## Table of mean nearest-neighbour distance and density for crystals of space group I4/mmm

This table contains calculated values of the mean nearest-neighbour distance and density for 7 crystals of space group I4/mmm. The calculations were made with r2SCAN+D3(BJ)-ATM+SOC in the unnamed code. Mean atomic masses are taken from the chemical formula and are not results of the calculations.

```
crystal  mean nearest-neighbour distance (Å)  density (g/cm³)  mean atomic mass (u)
KLiO                                   2.082            1.776                    21
KCuO                                   2.104            3.424                    40
KAgO                                   2.251            4.188                    54
Pt2Si                                  2.463           15.135                   139
NbGe2                                  2.761            8.200                    79
Ca2HgSn                                3.280            6.103                   100
Sr2HgSn                                3.457            6.456                   124
```

Crystals with a higher mean atomic mass tend to have a larger mean nearest-neighbour distance as well. Pt2Si does not follow this tendency. Compared with Ca2HgSn, it has the higher mean atomic mass (139 u against 100 u), but the smaller mean nearest-neighbour distance (2.463 Å against 3.280 Å). A mean nearest-neighbour distance of 3.457 Å is calculated for Sr2HgSn, the largest value in the table. The smallest, 2.082 Å, belongs to KLiO.